# Results for single layers: in-plane Young's modulus and effective hole mass

All values below come from PBEsol calculations in Quantum ESPRESSO and give the in-plane Young's modulus and effective hole mass of 10 single layers.

| crystal | in-plane Young's modulus (N/m) | hole mass (mₑ) |
|---|---|---|
| ZnI2 | 31.55 | 0.43 |
| ZrSe2 | 64.30 | 0.16 |
| MgH2O2 | 66.15 | 1.09 |
| HfSe2 | 69.78 | 0.17 |
| WTe2 | 94.04 | 0.42 |
| WSe2 | 125.85 | 0.44 |
| HfO2 | 165.25 | 1.61 |
| InBCO | 180.88 | 0.38 |
| GaBCO | 241.17 | 0.40 |
| WO2 | 246.50 | 0.76 |

The effective hole mass is largest for HfO2, at 1.61 mₑ, and smallest for ZrSe2, at 0.16 mₑ. Knowing the in-plane Young's modulus of a crystal here says little about its effective hole mass. Of the crystals listed, 5 contain oxygen. Their mean effective hole mass is 0.85 mₑ, that of the others 0.32 mₑ.